Computed values of effective hole mass and minimum direct gap for crystals of space group Cm

The table below lists the effective hole mass and minimum direct gap of 7 crystals of space group Cm, as I calculated them with LDA in PySCF 2.15.1. All calculations start from structures that I relaxed earlier with PBE+D3(BJ). Unlike the other columns, the mean atomic mass comes from the formula, not from the calculations.

```
crystal      hole mass (mₑ)  minimum direct gap (eV)  mean atomic mass (u)
WMoSeS3               0.690                    1.536                  75.8
W2MoSe3S3             0.723                    1.255                  88.5
WMoTe4                1.215                    0.959                 131.7
As2Se2S               0.323                    0.761                  68.0
Sn3Se2S4              0.685                    0.743                  71.4
In3SbSe4S2            0.500                    0.567                  84.6
Bi2Sb2Te3S3           0.188                    0.351                 114.0
```

The minimum direct gap of WMoSeS3, 1.536 eV, is the largest in the table, and that of Bi2Sb2Te3S3, 0.351 eV, is the smallest. The effective hole mass tends to grow with the minimum direct gap, with some exceptions. One deviation concerns WMoSeS3 and WMoTe4: with 1.536 eV against 0.959 eV, WMoSeS3 has the larger minimum direct gap, yet its effective hole mass, 0.690 mₑ, is smaller than the 1.215 mₑ of WMoTe4. Averaged over the 3 crystals that contain molybdenum, the minimum direct gap is 1.250 eV. For the rest it is 0.605 eV.